## Crystals that contain copper: calculated density of states near the Fermi level and mean nearest-neighbour distance

The following values of density of states near the Fermi level and mean nearest-neighbour distance were obtained from PBEsol+D3(BJ) calculations in GPAW for 11 crystals that contain copper.

| crystal | structure | DOS within 0.2 eV of the Fermi level (states/eV per atom) | mean nearest-neighbour distance (Å) |
|---|---|---|---|
| SrCuO2 | P4/mmm | 0.179 | 2.098 |
| Al3Cu2 | P-3m1 | 0.228 | 2.429 |
| InCu2Au | F-43m | 0.257 | 2.677 |
| Al2Cu | antifluorite | 0.275 | 2.457 |
| Cu3Au | Cu3Au type | 0.281 | 2.600 |
| Cu3IO | Pm-3m | 0.287 | 2.229 |
| Al2Cu | I4/mcm | 0.335 | 2.481 |
| Ga3Cu2 | P-3m1 | 0.357 | 2.439 |
| Cu2PI | P3m1 | 0.595 | 2.280 |
| CeCu2Si2 | I4/mmm | 1.092 | 2.480 |
| CuCl2 | fluorite | 1.377 | 2.590 |

- Of all crystals listed, InCu2Au has the largest mean nearest-neighbour distance (2.677 Å), while SrCuO2 has the smallest (2.098 Å).
- No clear connection between the mean nearest-neighbour distance and the density of states near the Fermi level can be seen among these crystals.
- Although the mean nearest-neighbour distance of Al2Cu (antifluorite) (2.457 Å) is close to that of CeCu2Si2 (2.480 Å), their density of states near the Fermi level differs clearly: 0.275 states/eV per atom against 1.092 states/eV per atom.